The following table contains calculated minimum direct gap and effective hole mass for 11 single layers. All calculations used PBEsol and were run in GPAW.

| crystal | minimum direct gap (eV) | hole mass (mₑ) |
|---|---|---|
| HfO2 | 5.05 | 1.61 |
| MoS3 | 0.76 | 1.30 |
| ScTa2BiS4O4 | 1.81 | 0.49 |
| WMoSe3S | 1.54 | 0.54 |
| Ga2Sb2Te2SeS3 | 0.69 | 0.24 |
| Ge4SeS7 | 0.57 | 0.35 |
| Ge4TeSe3 | 0.80 | 0.11 |
| Ta2BiPS4O4 | 2.40 | 2.57 |
| PbCl2 | 3.55 | 1.86 |
| Ta2BiSbS4O4 | 2.11 | 0.35 |
| W3TeSe5 | 1.61 | 0.46 |

HfO2 shows the largest minimum direct gap of all entries, 5.05 eV. At the other end of the range lies Ge4SeS7, with 0.57 eV. There is a broad tendency for the minimum direct gap to increase with the effective hole mass: entries with a larger effective hole mass mostly show a larger minimum direct gap. The trend does not hold for MoS3 and Ta2BiSbS4O4. The effective hole mass is larger for MoS3 (1.30 mₑ) than for Ta2BiSbS4O4 (0.35 mₑ), but the minimum direct gap of MoS3, 0.76 eV, is smaller than the 2.11 eV of Ta2BiSbS4O4. The same departure from the trend is seen for Ge4SeS7 and Ge4TeSe3: the effective hole mass is larger for Ge4SeS7 (0.35 mₑ) than for Ge4TeSe3 (0.11 mₑ), but the minimum direct gap of Ge4SeS7 (0.57 eV) is smaller than that of Ge4TeSe3 (0.80 eV). The mean minimum direct gap is 1.04 eV for the 5 crystals that contain selenium and 2.61 eV for those that do not.